Volume per atom and density of crystals that contain tungsten

Calculations with PBEsol in Quantum ESPRESSO gave the volume per atom and density of 8 crystals that contain tungsten shown in the table. Mean atomic mass is derived from the formula, not from the calculations.

<table>
<tr><th>crystal</th><th>structure</th><th>mean atomic mass (u)</th><th>volume per atom (Å³)</th><th>density (g/cm³)</th></tr>
<tr><td>WMoN2</td><td>P-3m1</td><td>77.0</td><td>9.859</td><td>13.0</td></tr>
<tr><td>HfTi2W3N6</td><td>P3m1</td><td>75.8</td><td>10.031</td><td>12.6</td></tr>
<tr><td>WMoO4</td><td>Cmmm</td><td>57.3</td><td>10.893</td><td>8.7</td></tr>
<tr><td>TaAl10W</td><td>P312</td><td>52.9</td><td>15.515</td><td>5.7</td></tr>
<tr><td>W3MoO12</td><td>I4mm</td><td>52.5</td><td>13.844</td><td>6.3</td></tr>
<tr><td>WMoSi2C4</td><td>P3m1</td><td>48.0</td><td>11.378</td><td>7.0</td></tr>
<tr><td>WMoO6</td><td>Pmm2</td><td>47.0</td><td>13.934</td><td>5.6</td></tr>
<tr><td>Ti4WC2N3</td><td>R3m</td><td>44.1</td><td>9.635</td><td>7.6</td></tr>
</table>

The largest value of density belongs to WMoN2 (13.0 g/cm³), the smallest to WMoO6 (5.6 g/cm³). Crystals with a higher density tend to have a smaller volume per atom.

The tendency does not hold for HfTi2W3N6 compared with Ti4WC2N3. Although HfTi2W3N6 has the higher density (12.6 g/cm³, against 7.6 g/cm³ for Ti4WC2N3), its volume per atom of 10.031 Å³ is larger than the 9.635 Å³ of Ti4WC2N3. Mean atomic mass: 75.8 u for HfTi2W3N6, 44.1 u for Ti4WC2N3. This difference outweighs the larger volume per atom of HfTi2W3N6, which is therefore the denser crystal. The 3 crystals that contain nitrogen have a mean density of 11.1 g/cm³. For the others, the mean is 6.7 g/cm³.